Mean nearest-neighbour distance and band gap of crystals that contain selenium, calculated values

Calculated values of the mean nearest-neighbour distance and band gap are reported here for 13 crystals that contain selenium. All calculations used revTPSS as implemented in VASP.

```
crystal,structure,mean nearest-neighbour distance (Å),band gap (eV)
WSe3,P-1,2.3951,0.0
NiSe,rock salt,2.4601,0.0
LiSbSe2,Pmmn,2.7576,0.3
LiAgSe,half-Heusler,2.6747,0.3
WSe3,P4/ncc,2.3499,0.6
GaInTl2Se4,I-42m,2.6944,0.6
Cd2SeS,P3m1,2.5868,0.9
Cd2SeS,P-4m2,2.5909,0.9
NaLi2AgSe2,P-4m2,2.7149,1.4
VTl3Se4,I-43m,2.6175,1.6
Sr4SeS3,Pm-3m,3.0534,2.5
NaLiSe,half-Heusler,2.7804,2.8
Cs2CdSe2O6,R-3m,2.0545,3.9
```

No clear relation between mean nearest-neighbour distance and band gap is evident in this table. The largest mean nearest-neighbour distance in the table belongs to Sr4SeS3 (3.0534 Å). The smallest belongs to Cs2CdSe2O6 (2.0545 Å). LiSbSe2 and NaLiSe have nearly the same mean nearest-neighbour distance (2.7576 Å and 2.7804 Å) but clearly different values of band gap (0.3 eV and 2.8 eV).